The following table holds the mean nearest-neighbour distance and band gap of 9 films with (110) faces that contain boron. All values come from calculations with PBE in the unnamed code.

| crystal | crystal structure | film | mean nearest-neighbour distance (Å) | band gap (eV) |
|---|---|---|---|---|
| WB(110) | I4_1/amd | 5.6 Å | 2.0733 | 0.00 |
| BAs(110) | zinc blende | 11.9 Å | 2.0539 | 0.20 |
| AlB2P3(110) | Cmc2_1 | 5.2 Å | 1.9929 | 0.92 |
| B7Sb2P5(110) | – | 11 Å, Sb at the surface | 1.9636 | 0.00 |
| TiFeB2(110) | Pmn2_1 | 8.0 Å | 1.9575 | 0.00 |
| B7As2P5(110) | – | 11 Å, As at the surface | 1.9473 | 0.33 |
| BP(110) | zinc blende | 8.0 Å | 1.9293 | 0.55 |
| B7P5N2(110) | – | 11 Å, N at the surface | 1.8039 | 0.39 |
| MnFeB8(110) | P2/m | 7.5 Å | 1.7373 | 0.00 |

Comparing the mean nearest-neighbour distance with the band gap, we see no consistent pattern. The mean nearest-neighbour distance spans from 1.7373 Å for MnFeB8(110) to 2.0733 Å for WB(110).